We calculated the Poisson's ratio, Young's modulus and elastic constant C13 of 18 crystals of space group P3m1 with PET-OMAD-S. The calculations were run in UPET 0.3.1, and the results are collected in the table below. The mean atomic mass is given from the formula of each crystal. No calculation of the structure enters it.

| crystal | Poisson's ratio | Young's modulus (GPa) | C13 (GPa) | mean atomic mass (u) |
|---|---|---|---|---|
| Cd2HgTeS2 | 0.3777 | 37.5 | 37.24 | 102.86 |
| CuBSe2 | 0.3740 | 64.9 | 58.05 | 58.07 |
| CuAsS2 | 0.3625 | 74.3 | 67.48 | 50.65 |
| Mg2CdHgTe4 | 0.3612 | 31.3 | 25.68 | 109.00 |
| TaNbSi | 0.3532 | 146.8 | 145.02 | 100.65 |
| Sc2InN3 | 0.3514 | 123.7 | 93.39 | 41.13 |
| Zn2Cd4Te3Se3 | 0.3447 | 43.6 | 31.43 | 100.01 |
| Zn6CdHgS8 | 0.3278 | 72.4 | 44.70 | 60.11 |
| In2PN | 0.3167 | 93.6 | 53.53 | 68.66 |
| GaIn2N3 | 0.3166 | 155.9 | 85.11 | 56.90 |
| In4B2Sb3P3 | 0.3117 | 73.5 | 39.83 | 78.26 |
| In6As5P | 0.2937 | 68.2 | 31.28 | 91.21 |
| GaIn2As3 | 0.2873 | 70.7 | 30.63 | 87.35 |
| HfWMoC3 | 0.2864 | 371.0 | 229.36 | 82.39 |
| Si2Sn | 0.2828 | 84.4 | 35.98 | 58.29 |
| HfTi2TaN4 | 0.2663 | 369.0 | 141.59 | 63.90 |
| AlB2SbP2 | 0.2550 | 154.7 | 55.49 | 38.72 |
| SrAlSnH | 0.2197 | 70.6 | 23.55 | 58.58 |

The elastic constant C13 and the Young's modulus tend to go together here. Where the elastic constant C13 is higher, the Young's modulus is mostly higher as well. CuBSe2 and Si2Sn show an exception. The elastic constant C13 is higher for CuBSe2 (58.05 GPa, against 35.98 GPa for Si2Sn), yet the Young's modulus of CuBSe2 is lower: 64.9 GPa against 84.4 GPa. A mean Young's modulus of 37.5 GPa is found for the 3 crystals that contain tellurium, against 132.9 GPa for all other crystals in the table.